This entry holds the formation energy and minimum direct gap of 6 crystals that contain silicon, as calculated with PBEsol in VASP. The mean atomic mass column comes from the formulas, not from the calculations.

| crystal | formation energy (eV/atom) | minimum direct gap (eV) | mean atomic mass (u) |
|---|---|---|---|
| Si7Sn3 (Imm2) | 0.11 | 0.3 | 55 |
| Si5Ge6Sn (Cm) | 0.04 | 0.4 | 58 |
| Si6Ge7Sn (R3) | 0.03 | 1.2 | 57 |
| ZrSiGe2O8 (Pmmm) | -2.30 | 1.2 | 33 |
| Ca2SiO4 (Pnma) | -3.17 | 4.4 | 25 |
| MgSiO3 (R-3) | -2.87 | 6.1 | 20 |

Of all entries, MgSiO3 shows the largest minimum direct gap (6.1 eV) and Si7Sn3 the smallest (0.3 eV). On the whole, the minimum direct gap falls as the formation energy rises: where the formation energy is higher, the minimum direct gap is mostly smaller. Compare MgSiO3 and Ca2SiO4: formation energy -2.87 eV/atom and -3.17 eV/atom, minimum direct gap 6.1 eV and 4.4 eV. Here the crystal with the higher formation energy has the larger minimum direct gap, against the trend.